For 13 crystals of space group R-3m I calculated volume per atom, formation energy and density with LDA. The runs were done in VASP, and the results are in the table. Note on the mass column: it is determined by the formula and involves no calculation.

```
crystal    mean atomic mass (u)  volume per atom (Å³)  formation energy (eV/atom)  density (g/cm³)
Rb2Sn2O3                   65.2                  21.6                     -1.6929              5.0
Sr2CuBrO2                  58.4                  21.0                     -2.3605              4.6
CaSi2                      32.1                  20.7                     -0.4624              2.6
K2Sn2O3                    51.9                  19.9                     -1.7010              4.3
AuPd                      151.7                  15.4                     -0.0548             16.4
CuPt                      129.3                  13.1                     -0.0659             16.3
NbAuN2                     79.5                  12.8                     -0.6244             10.3
ZnCu                       64.5                  11.9                     -0.0657              9.0
HfTiC2                     62.6                  10.9                     -0.9391              9.6
Ta4NbC5                    87.7                  10.8                     -0.6594             13.4
Zr2Nb3N5                   53.1                  10.8                     -1.7387              8.2
Ti3N2                      34.3                  10.7                     -1.8573              5.3
CoPdO2                     49.3                   9.8                     -1.1915              8.4
```

The density of AuPd is the highest in the set (16.4 g/cm³), and that of CaSi2 is the lowest (2.6 g/cm³). In most cases, the crystal with the higher mean atomic mass also has the higher density.

The tendency breaks for Rb2Sn2O3 and CoPdO2. Although the mean atomic mass of Rb2Sn2O3 (65.2 u) is higher than that of CoPdO2 (49.3 u), the density of Rb2Sn2O3 (5.0 g/cm³) is lower than that of CoPdO2 (8.4 g/cm³). Rb2Sn2O3 is less dense than CoPdO2 because its atoms take up more room, 21.6 Å³ against 9.8 Å³. Its atoms are heavier, but density is mean atomic mass over volume per atom, and here the volume ratio is the bigger factor. Mean density: 5.6 g/cm³ for the 4 crystals that contain oxygen, 10.1 g/cm³ for the remaining ones.